### Selenium-doped crystals that contain sulfur: distance to the site's neighbours, change in volume per atom and gap between filled and empty levels

Here we look at 7 selenium-doped crystals that contain sulfur. Their distance to the site's neighbours, change in volume per atom and gap between filled and empty levels were calculated with PBEsol, using the unnamed plane-wave code, and are collected in the table.

| crystal | crystal structure | defect | mean distance to neighbours (Å) | change in volume (%) | gap between filled and empty levels (eV) |
|---|---|---|---|---|---|
| Sc2S3 | Fddd | Se-doped, cell of 40 atoms | 2.6550 | 0.475 | 0.8 |
| GeS2 | I-42d | Se-doped, cell of 48 atoms | 2.3564 | 0.488 | 2.3 |
| CdAg2SiS4 | Pmn2_1 | Se-doped, cell of 32 atoms | 2.2696 | 0.907 | 0.9 |
| ZnHgS2 | P6_3mc | Se-doped, cell of 32 atoms | 2.4987 | 0.947 | 0.4 |
| Mg2Zn3S5 | R3m | Se-doped, cell of 30 atoms | 2.4746 | 0.972 | 2.2 |
| CuCSN | R3m | Se-doped, cell of 32 atoms | 1.8150 | 1.798 | 2.0 |
| CuInS2 | I-42d | Se-doped, cell of 32 atoms | 2.6698 | 2.031 | 0.0 |

Of the crystals in the table, Se-doped GeS2 has the largest gap between filled and empty levels, 2.3 eV, and Se-doped CuInS2 the smallest, 0.0 eV. If we order the crystals by distance to the site's neighbours, the gap between filled and empty levels mostly falls along the list. Check Se-doped GeS2 and Se-doped CuCSN for yourself. Se-doped GeS2 has the larger distance to the site's neighbours (2.3564 Å, against 1.8150 Å for Se-doped CuCSN), yet its gap between filled and empty levels (2.3 eV) is larger than that of Se-doped CuCSN (2.0 eV). Compare Se-doped ZnHgS2 with Se-doped Mg2Zn3S5. Their distances to the site's neighbours are almost equal, 2.4987 Å and 2.4746 Å, while their gaps between filled and empty levels differ clearly: 0.4 eV against 2.2 eV.